## Calculated electron affinity and band gap of films with (11-20) faces that contain selenium

Each row gives one of 14 films with (11-20) faces that contain selenium. The columns hold the electron affinity and band gap, as calculated with PBE in VASP.

```
crystal,crystal structure,film,electron affinity (eV),band gap (eV)
KGdSeO(11-20),R3m,7.7 Å,2.451,1.9
RbLuSe2(11-20),R-3m,4.2 Å,2.544,2.5
Mg4Te3Se(11-20),P3m1,6.8 Å,3.209,2.6
Mg2SeS(11-20),P3m1,10.4 Å,3.269,3.0
MgZn3Se2S2(11-20),P3m1,4.0 Å,3.275,2.9
MgZnSe2(11-20),R3m,4.1 Å,3.391,2.7
Sn2SeS(11-20),R-3m,8.4 Å,3.671,0.9
Zn5Se4S(11-20),R3m,6.0 Å,3.772,2.0
Zn4CdSe5(11-20),R3m,6.2 Å,3.937,1.8
ZnCd3Te2Se2(11-20),P3m1,8.9 Å,4.023,1.5
Zn2Hg3Te3Se2(11-20),R3m,8.9 Å,4.326,0.9
MnCdSe2(11-20),R3m,6.4 Å,4.448,0.3
AlInCu2Se4(11-20),P-3m1,5.9 Å,4.508,1.0
ZnHg4Se5(11-20),R3m,8.7 Å,4.705,0.7
```

The electron affinity ranges from 2.451 eV for KGdSeO(11-20) to 4.705 eV for ZnHg4Se5(11-20). A larger band gap usually goes with a smaller electron affinity here. This is a tendency, not a strict rule. Compare MgZn3Se2S2(11-20) with KGdSeO(11-20). The band gap of MgZn3Se2S2(11-20) is larger, at 2.9 eV versus 1.9 eV. Its electron affinity, at 3.275 eV versus 2.451 eV, is larger all the same.